### Calculated volume per atom and formation energy of crystals that contain nickel

For 16 crystals that contain nickel, the table lists the volume per atom and formation energy as computed with PBE. I ran all calculations in VASP 6.6.1.

```json
[
  {"crystal": "Er4Ni6RhP6 (Im-3m)", "volume per atom (Å³)": 14.5, "formation energy (eV/atom)": -0.96},
  {"crystal": "HfNi6Si6 (P6/mmm)", "volume per atom (Å³)": 12.3, "formation energy (eV/atom)": -0.54},
  {"crystal": "LiAl2Ni (Heusler)", "volume per atom (Å³)": 12.8, "formation energy (eV/atom)": -0.48},
  {"crystal": "YNi (Pnma)", "volume per atom (Å³)": 20.3, "formation energy (eV/atom)": -0.45},
  {"crystal": "NiW3B3 (Cmcm)", "volume per atom (Å³)": 10.4, "formation energy (eV/atom)": -0.42},
  {"crystal": "Ni8Si7Ge (R3)", "volume per atom (Å³)": 11.8, "formation energy (eV/atom)": -0.37},
  {"crystal": "Nd2CdNi2 (P4/mbm)", "volume per atom (Å³)": 21.6, "formation energy (eV/atom)": -0.36},
  {"crystal": "Mg7Al3Ni8 (C2/m)", "volume per atom (Å³)": 14.5, "formation energy (eV/atom)": -0.30},
  {"crystal": "Ho3Ni7C2 (R-3m)", "volume per atom (Å³)": 13.0, "formation energy (eV/atom)": -0.28},
  {"crystal": "LiZr2InNi (Cmmm)", "volume per atom (Å³)": 18.5, "formation energy (eV/atom)": -0.22},
  {"crystal": "Lu4MgNi (F-43m)", "volume per atom (Å³)": 24.6, "formation energy (eV/atom)": -0.22},
  {"crystal": "Fe4Ni2Ge5 (C2/m)", "volume per atom (Å³)": 12.9, "formation energy (eV/atom)": -0.14},
  {"crystal": "Ni5Pt (Pmmm)", "volume per atom (Å³)": 11.8, "formation energy (eV/atom)": -0.02},
  {"crystal": "Fe14CoNi (Pm-3m)", "volume per atom (Å³)": 11.5, "formation energy (eV/atom)": -0.01},
  {"crystal": "MnNi5Pd6 (P4/mmm)", "volume per atom (Å³)": 13.5, "formation energy (eV/atom)": 0.00},
  {"crystal": "Ni4RuW10 (P4_2/mnm)", "volume per atom (Å³)": 14.5, "formation energy (eV/atom)": 0.05}
]
```

Of all entries, Lu4MgNi has the largest volume per atom (24.6 Å³) and NiW3B3 the smallest (10.4 Å³). No consistent trend links the volume per atom to the formation energy among these crystals.